Outward shift of the neighbours and maximum shift of a host atom for a set of point defects in crystals that contain gallium

Below you will find 9 point defects in crystals that contain gallium, together with their outward shift of the neighbours and maximum shift of a host atom. These numbers were calculated using MACE 0.3.16 and MACE-MPA-0+D3(BJ).

```
crystal,crystal structure,defect,mean outward shift of neighbours (Å),max. shift of a host atom (Å)
Ga2SeS,P-6m2,"Ga vacancy (next to 1 Ga and 3 Se), cell of 31 atoms",-0.47,0.8
Ga4In4Se5S3,Pm,"In vacancy (next to 1 Ga and 3 Se), cell of 31 atoms",-0.45,1.4
GaIn3As3P,R3m,"P vacancy, cell of 31 atoms",-0.32,1.1
AlGa3O6,Cm,"O vacancy (site 5 of 6), cell of 29 atoms",-0.08,0.4
Ga2In3N5,R3m,"In vacancy (site 3 of 3), cell of 29 atoms",0.04,0.2
Al2GaN3,P3m1,"Ga-on-Al antisite (site 3 of 4), cell of 48 atoms",0.05,0.1
AlGaCu2O4,P-3m1,"Ga-on-Al antisite, cell of 32 atoms",0.06,0.1
Ga3InTe2Se2,P3m1,"In-on-Ga antisite (next to 1 Ga and 3 Te), cell of 32 atoms",0.13,0.1
GaIn3As2P2,Pmm2,"In-on-P antisite (next to 2 Ga and 2 In), cell of 32 atoms",0.17,0.2
```

The outward shift of the neighbours ranges from −0.47 Å for the Ga vacancy in Ga2SeS up to 0.17 Å for the In-on-P antisite in GaIn3As2P2. As a rule, crystals with a larger maximum shift of a host atom have a smaller outward shift of the neighbours, though there are exceptions.

Compare the In-on-P antisite in GaIn3As2P2 with the Ga-on-Al antisite in Al2GaN3. Although the In-on-P antisite in GaIn3As2P2 has the larger maximum shift of a host atom of the two (0.2 Å and 0.1 Å), its outward shift of the neighbours of 0.17 Å is larger than the 0.05 Å of the Ga-on-Al antisite in Al2GaN3. Splitting the table in two is useful here: the 3 crystals that contain selenium average −0.26 Å in outward shift of the neighbours, and the others average −0.01 Å.